For 12 crystals that contain silver, the mean nearest-neighbour distance, elastic constant C11, bulk modulus and Young's modulus were computed at the LDA level with SIESTA. The table gives the results.

| crystal | structure | mean nearest-neighbour distance (Å) | C11 (GPa) | bulk modulus (GPa) | Young's modulus (GPa) |
|---|---|---|---|---|---|
| Ag3Au2 | R-3m | 2.8365 | 216.46 | 158.11 | 96 |
| ZrAg | P4/nmm | 2.8528 | 181.15 | 136.58 | 153 |
| InAgO2 | R-3m | 2.0782 | 183.42 | 135.99 | 80 |
| LiAgGeN2 | P-4m2 | 2.0141 | 215.13 | 120.21 | 146 |
| CdAgN | P-6m2 | 2.1154 | 124.70 | 106.53 | 59 |
| LiAlAg2 | Heusler | 2.6763 | 130.24 | 104.10 | 115 |
| MgAg | CsCl type | 2.8096 | 109.14 | 87.55 | 102 |
| AlAgTe2 | I-42d | 2.6399 | 75.08 | 58.07 | 50 |
| GaAgTe2 | I-42d | 2.6466 | 75.42 | 57.87 | 51 |
| AlAgHg2Te4 | I-42m | 2.6833 | 67.47 | 53.81 | 43 |
| LiAgCl2 | R-3m | 2.5695 | 65.07 | 48.31 | 39 |
| Cs2InAgCl6 | Fm-3m | 2.7357 | 70.43 | 40.25 | 42 |

In most pairs of crystals, the one with the higher Young's modulus also has the higher elastic constant C11. Compare ZrAg and Ag3Au2: the Young's modulus is 153 GPa for ZrAg and 96 GPa for Ag3Au2, while the elastic constant C11 is 181.15 GPa and 216.46 GPa. Against the tendency, the elastic constant C11 of ZrAg is lower. The Young's modulus spans from 39 GPa for LiAgCl2 to 153 GPa for ZrAg. The mean Young's modulus is 48 GPa for the 3 crystals that contain tellurium and 92 GPa for the remaining ones.